Volume per atom and density across crystals that contain tin

I ran PBE calculations in VASP on 9 crystals that contain tin, and the table below collects their volume per atom and density. The mean atomic mass needs no calculation. It is fixed by the formula.

| crystal | mean atomic mass (u) | volume per atom (Å³) | density (g/cm³) |
|---|---|---|---|
| AuPtSnBi (P3m1) | 179.94 | 23.87 | 12.5 |
| Mg2CuAuSn2 (P-4m2) | 91.09 | 21.67 | 7.0 |
| HfSiGe3SnN8 (Pm) | 46.80 | 13.72 | 5.7 |
| Hf2TiSnO8 (P2) | 54.30 | 13.60 | 6.6 |
| VSnO4 (I4_1md) | 38.94 | 11.34 | 5.7 |
| In2Cu2Au3SnBi (P3m1) | 141.70 | 22.99 | 10.2 |
| Ni2CuSn (Heusler) | 74.91 | 13.44 | 9.3 |
| CuPdSn8 (C222) | 111.96 | 24.80 | 7.5 |
| Sn3SeS2 (C2/m) | 83.20 | 25.74 | 5.4 |

As a rule, the mean atomic mass is higher where the volume per atom is larger, with some exceptions. Compare Sn3SeS2 with In2Cu2Au3SnBi: Sn3SeS2 has the larger volume per atom (25.74 Å³ versus 22.99 Å³), but a mean atomic mass (83.20 u) that is lower than that of In2Cu2Au3SnBi (141.70 u).